## Crystals of three elements: median optical transition energy, refractive index at 193 nm, extinction coefficient at 589 nm and minimum direct gap

Listed here are 7 crystals of three elements with their median optical transition energy, refractive index at 193 nm, extinction coefficient at 589 nm and minimum direct gap, each obtained from an LAK calculation in VASP.

| crystal | structure | median optical transition energy (eV) | refractive index at 193 nm | extinction coefficient at 589 nm | minimum direct gap (eV) |
|---|---|---|---|---|---|
| MgSiO3 | Cmcm | 14.77 | 1.937 | 0.0 | 6.19 |
| Mg2PN3 | Cmc2_1 | 10.29 | 2.626 | 0.0 | 5.43 |
| SrTiO3 | cubic perovskite | 6.44 | 1.636 | 0.0 | 2.82 |
| MgGeP2 | I-42d | 5.05 | 1.839 | 0.0 | 2.23 |
| YCuS2 | P-4m2 | 5.51 | 2.195 | 0.0 | 2.02 |
| CdGeP2 | I-42d | 4.37 | 1.649 | 0.2 | 1.41 |
| CuInS2 | P-4m2 | 5.03 | 2.244 | 0.5 | 0.49 |

As far as this table goes, knowing the median optical transition energy says little about the refractive index at 193 nm.